The volume per atom and band gap given here for 11 crystals of three elements were calculated, with PBE+D2 as the method and Quantum ESPRESSO 7.5 as the code. No calculation was needed for the mean atomic mass, which is given by the formula.

```
crystal	structure	mean atomic mass (u)	volume per atom (Å³)	band gap (eV)
V2CN	P4/mmm	31.98	8.757	0.00
InAlN2	R3m	42.45	13.102	0.83
YCuO2	P6_3/mmc	46.11	15.148	2.76
Co2PI	P-6m2	68.94	15.403	0.00
ScTiCu2	P4/mmm	54.98	15.900	0.00
Ni2PI	P-6m2	68.81	16.467	0.00
TiBrN	Pmmn	47.26	18.371	0.61
LiAsSe2	P4/mmm	59.95	19.387	0.00
CdSnAs2	R-3m	95.24	21.910	0.00
Sc2Ge2Se5	P-3m1	70.00	23.014	0.74
Mg2TeSe	P4/mmm	63.80	23.485	0.73
```

In most cases, the crystal with the larger volume per atom also has the higher mean atomic mass. An example that does not fit is TiBrN, whose volume per atom (18.371 Å³) is larger than that of Co2PI (15.403 Å³), although its mean atomic mass (47.26 u) is lower than that of Co2PI (68.94 u). Comparing LiAsSe2 with Ni2PI gives another case of this kind. The volume per atom is larger for LiAsSe2, 19.387 Å³ against 16.467 Å³ for Ni2PI, but the mean atomic mass of LiAsSe2, at 59.95 u, is lower than the 68.81 u found for Ni2PI. The largest volume per atom belongs to Mg2TeSe, at 23.485 Å³. The smallest belongs to V2CN, at 8.757 Å³. If we take only the 3 crystals that contain selenium, the mean volume per atom is 21.962 Å³, compared with 15.632 Å³ for the remaining ones.